**Mean nearest-neighbour distance, minimum direct gap and electron affinity of films with (110) faces**

The table below lists 12 films with (110) faces with their mean nearest-neighbour distance, minimum direct gap and electron affinity, all of them calculated with PBE in the unnamed code.

| crystal | crystal structure | film | mean nearest-neighbour distance (Å) | minimum direct gap (eV) | electron affinity (eV) |
|---|---|---|---|---|---|
| TiO2(110) | C2/m | 7.2 Å | 1.822 | 2.94 | 4.47 |
| ZnO(110) | zinc blende | 9.8 Å | 1.946 | 1.16 | 4.80 |
| HfO2(110) | P4_2/mnm | 10.4 Å | 2.031 | 2.91 | 4.17 |
| MgO(110) | rock salt | 10.4 Å | 2.066 | 2.05 | 2.60 |
| MgZnCd2S2O2(110) | Amm2 | 5.2 Å | 2.088 | 1.30 | 4.12 |
| Cs2YAgF6(110) | Fm-3m | 13.3 Å | 2.385 | 2.80 | 3.16 |
| Ga2Ag2TeS3(110) | – | 8 Å, Te at the surface | 2.398 | 1.67 | 3.87 |
| ZnSe(110) | zinc blende | 6.1 Å | 2.430 | 1.91 | 3.79 |
| In2AsP(110) | – | 8 Å, As at the surface | 2.573 | 1.06 | 3.88 |
| Cd2SeS(110) | – | 8 Å, S at the surface | 2.607 | 0.37 | 4.90 |
| Ga5Bi2Sb3(110) | – | 11 Å, Bi at the surface | 2.686 | 0.48 | 3.79 |
| RbAu(110) | CsCl type | 14.8 Å | 3.590 | 0.84 | 2.84 |

On the whole, the larger the minimum direct gap, the smaller the mean nearest-neighbour distance, as a rule rather than without fail. An exception is Cs2YAgF6(110): its minimum direct gap is larger than that of ZnO(110) (2.80 eV against 1.16 eV), yet its mean nearest-neighbour distance is larger (2.385 Å against 1.946 Å). RbAu(110) comes out with the largest mean nearest-neighbour distance in the table, 3.590 Å, while TiO2(110) has the smallest, 1.822 Å.